For 17 crystals that contain antimony I ran MACE-MPA-0+D3(BJ) calculations in MACE. The table shows the resulting Poisson's ratio, shear modulus and mean nearest-neighbour distance.

```
crystal,structure,Poisson's ratio,shear modulus (GPa),mean nearest-neighbour distance (Å)
BiSb3Te4Se2,Pm,0.276,18,2.9902
BiSbI3Cl3,P3,0.276,4,2.7620
Bi2Sb2Te3Se3,Pm,0.279,16,2.9444
Ga4Sb2AsP,Pm,0.282,34,2.4611
Bi5SbTe2S7,Cm,0.292,16,2.7878
Sb2Te2Se,R3m,0.294,18,2.9512
Ga3SbAs2,Pm,0.294,29,2.4852
LiInBiSb7Te14,Pm,0.294,18,2.9968
Ga2InSb2As,Cm,0.307,22,2.5721
Al4Ga2SbAs3P2,P1,0.309,36,2.4007
Al4InSb4P,I-4,0.312,25,2.5306
Ti4Co4SbAs3,P-43m,0.315,82,2.4333
Al4GaSb4P,R3m,0.318,27,2.5589
Al3SbAs2,Pm,0.325,30,2.4769
GaIn4SbAs4,Imm2,0.329,21,2.5961
In6SbAs2P3,Cm,0.335,23,2.5907
TaFeSb,half-Heusler,0.370,71,2.5376
```

The shear modulus ranges from 4 GPa for BiSbI3Cl3 up to 82 GPa for Ti4Co4SbAs3. In general, the shear modulus goes down as the mean nearest-neighbour distance goes up. Where the mean nearest-neighbour distance is larger, the shear modulus tends to be lower.

One case that doesn't fit is BiSb3Te4Se2 compared with BiSbI3Cl3. The mean nearest-neighbour distance of BiSb3Te4Se2 is 2.9902 Å and that of BiSbI3Cl3 is 2.7620 Å, but the shear modulus of BiSb3Te4Se2 (18 GPa) is higher than the 4 GPa of BiSbI3Cl3. With a mean nearest-neighbour distance of 2.5589 Å for Al4GaSb4P and 2.5376 Å for TaFeSb, the two are close, yet the shear modulus comes out at 27 GPa and 71 GPa.